The table below lists the maximum atomic spin moment, formation energy and volume per atom of 9 crystals of space group Cm, calculated with PBE+U in VASP. The mean atomic mass is derived from the formula alone and does not come from the calculations.

<table>
<tr><th>crystal</th><th>mean atomic mass (u)</th><th>max. spin moment of an atom (μB)</th><th>formation energy (eV/atom)</th><th>volume per atom (Å³)</th></tr>
<tr><td>NaTi2V3O8</td><td>28.54</td><td>2.5</td><td>−2.742</td><td>11.76</td></tr>
<tr><td>Nb2MnPb3O9</td><td>67.09</td><td>4.6</td><td>−2.322</td><td>14.80</td></tr>
<tr><td>Rb2Cr2O3F2</td><td>40.10</td><td>2.9</td><td>−2.273</td><td>19.63</td></tr>
<tr><td>AlInCo3O6</td><td>37.69</td><td>2.7</td><td>−1.941</td><td>11.83</td></tr>
<tr><td>NaV5MoO15</td><td>27.89</td><td>1.0</td><td>−2.294</td><td>13.16</td></tr>
<tr><td>SrCa3Fe2O6</td><td>34.63</td><td>3.7</td><td>−2.630</td><td>13.97</td></tr>
<tr><td>V6AgO15</td><td>29.70</td><td>0.6</td><td>−2.178</td><td>12.63</td></tr>
<tr><td>ScFe7O12</td><td>31.39</td><td>4.3</td><td>−1.826</td><td>10.71</td></tr>
<tr><td>BaFeNO5</td><td>35.90</td><td>4.2</td><td>−1.723</td><td>16.65</td></tr>
</table>

Crystals with a larger maximum atomic spin moment tend to have a higher mean atomic mass as well. The tendency does not hold for ScFe7O12 and Rb2Cr2O3F2. Although the maximum atomic spin moment of ScFe7O12 is larger (4.3 μB, compared with 2.9 μB), its mean atomic mass of 31.39 u is lower than the 40.10 u of Rb2Cr2O3F2. Likewise, SrCa3Fe2O6 does not follow the tendency when set beside AlInCo3O6. Its maximum atomic spin moment is larger (3.7 μB against 2.7 μB for AlInCo3O6), and yet its mean atomic mass (34.63 u) is lower than that of AlInCo3O6 (37.69 u). The largest maximum atomic spin moment in the table belongs to Nb2MnPb3O9, at 4.6 μB. The smallest belongs to V6AgO15, at 0.6 μB.